The table below covers 9 point defects in crystals that contain magnesium. Its columns give the maximum gap near the Fermi level and maximum atomic spin moment. None of these values was measured. They come from PBEsol calculations in SIESTA. The structures used here come from an earlier relaxation with r2SCAN.

\begin{tabular}{lrrrr}
\hline
crystal & crystal structure & defect & max. gap near the Fermi level (eV) & max. spin moment of an atom (μB) \\
\hline
MgZnAl2Ga2O8 & Imm2 & Mg-on-Ga antisite, cell of 28 atoms & 3.73 & 0.147 \\
MgO2 & Pa-3 & Mg vacancy, cell of 23 atoms & 3.23 & 0.198 \\
Mg2SiO4 & P-3m1 & Sb-doped, cell of 42 atoms & 2.35 & 0.253 \\
MgTe & wurtzite & Mg vacancy, cell of 35 atoms & 2.24 & 0.363 \\
MgCN2 & R-3m & close pair of Ge dopants, cell of 64 atoms & 1.56 & 0.933 \\
MgRhF6 & R-3 & Sb-doped, cell of 32 atoms & 1.30 & 0.439 \\
MgScGaO4 & R3m & Au-doped, cell of 28 atoms & 1.01 & 0.431 \\
MgMnO2 & P2\_1/m & O interstitial, cell of 33 atoms & 1.00 & 4.327 \\
SrMg2N2 & P4mm & Si-doped, cell of 40 atoms & 0.43 & 0.476 \\
\hline
\end{tabular}

Of all crystals here, the Mg-on-Ga antisite in MgZnAl2Ga2O8 has the largest maximum gap near the Fermi level: 3.73 eV. Si-doped SrMg2N2 has the smallest maximum gap near the Fermi level: 0.43 eV. The maximum gap near the Fermi level and the maximum atomic spin moment mostly move in opposite directions here. Where the maximum gap near the Fermi level is larger, the maximum atomic spin moment is usually smaller. Take MgCN2 (close pair of Ge dopants) and Au-doped MgScGaO4. The maximum gap near the Fermi level of MgCN2 (close pair of Ge dopants) is larger, 1.56 eV against 1.01 eV. But its maximum atomic spin moment is larger, 0.933 μB against 0.431 μB.